### Calculated density of states near the Fermi level, change in volume per atom, distance to the site's neighbours and substitution energy for point defects in crystals that contain aluminium

I calculated the density of states near the Fermi level, change in volume per atom, distance to the site's neighbours and substitution energy of 6 point defects in crystals that contain aluminium with r2SCAN+SOC, using the unnamed code, and the values are collected in the table below.

```
crystal,crystal structure,defect,DOS within 0.4 eV of the Fermi level (states/eV per atom),change in volume (%),mean distance to neighbours (Å),substitution energy (eV)
ScAl2,cubic Laves,"Zr-doped, cell of 24 atoms",0.5,-0.386,3.153,-0.2
MnAl12,Im-3,"In-doped, cell of 26 atoms",0.3,1.994,2.852,0.7
TaAl3,I4/mmm,"Nb-doped, cell of 36 atoms",0.2,0.087,2.815,-0.5
AlPt3,Cu3Au type,"Au-doped, cell of 32 atoms",0.5,0.469,2.778,0.6
Sc2AlSi2,P4/mbm,"Tl-doped, cell of 30 atoms",0.4,1.495,2.752,1.3
AlCo2Si2,P-3m1,"Zn-doped, cell of 45 atoms",0.4,0.046,2.377,1.0
```

The distance to the site's neighbours ranges from 2.377 Å for Zn-doped AlCo2Si2 up to 3.153 Å for Zr-doped ScAl2. I see a general trend: a higher substitution energy usually comes with a smaller distance to the site's neighbours. Zr-doped ScAl2 and Nb-doped TaAl3 don't fit the trend. Although Zr-doped ScAl2 has the higher substitution energy (-0.2 eV versus -0.5 eV), its distance to the site's neighbours is larger: 3.153 Å against 2.815 Å. The defect energies assume neutral defects and atoms exchanged with the pure elements.